Here we gather the calculated distance to the site's neighbours and maximum gap near the Fermi level of 10 point defects in crystals that contain lead. Every value was obtained with PBEsol using VASP.

| crystal | crystal structure | defect | mean distance to neighbours (Å) | max. gap near the Fermi level (eV) |
|---|---|---|---|---|
| PbTe | rock salt | 6.25% Sb | 3.125 | 0.439 |
| MgPbSe2 | R-3m | Sb-doped, cell of 28 atoms | 2.850 | 0.426 |
| GePbTeS | R3m | Bi-doped, cell of 28 atoms | 2.794 | 0.335 |
| Pb2SeS | C2/m | 12.5% Al | 2.614 | 0.335 |
| BaTi2PbO6 | I4mm | Cu-doped, cell of 40 atoms | 2.424 | 0.784 |
| PbF2 | R-3m | 12.5% Bi, −3% biaxial strain in the (111) plane | 2.421 | 4.054 |
| ZrTi2Pb3O9 | P4mm | Bi-doped, cell of 30 atoms | 2.329 | 1.916 |
| Ag2SnPbSe4 | I-4 | Si-doped, cell of 32 atoms | 2.303 | 0.455 |
| Li2GePbS4 | I-42m | Si-doped, cell of 32 atoms | 2.137 | 2.166 |
| Ba2TiPbO6 | Fm-3m | 4.17% N | 2.071 | 0.829 |

Although Cu-doped BaTi2PbO6 and PbF2 with 12.5% Bi hardly differ in distance to the site's neighbours (2.424 Å and 2.421 Å), they are clearly apart in maximum gap near the Fermi level, the values being 0.784 eV for Cu-doped BaTi2PbO6 and 4.054 eV for PbF2 with 12.5% Bi. A general trend links the two properties, in that a larger distance to the site's neighbours usually comes with a smaller maximum gap near the Fermi level. PbF2 with 12.5% Bi and Ba2TiPbO6 with 4.17% N run against this tendency. PbF2 with 12.5% Bi has the larger distance to the site's neighbours (2.421 Å against 2.071 Å), while its maximum gap near the Fermi level of 4.054 eV is larger than the 0.829 eV of Ba2TiPbO6 with 4.17% N. A further exception is PbTe with 6.25% Sb: its distance to the site's neighbours of 3.125 Å is larger than the 2.614 Å of Pb2SeS with 12.5% Al, yet its maximum gap near the Fermi level, 0.439 eV, is larger than that of Pb2SeS with 12.5% Al, 0.335 eV.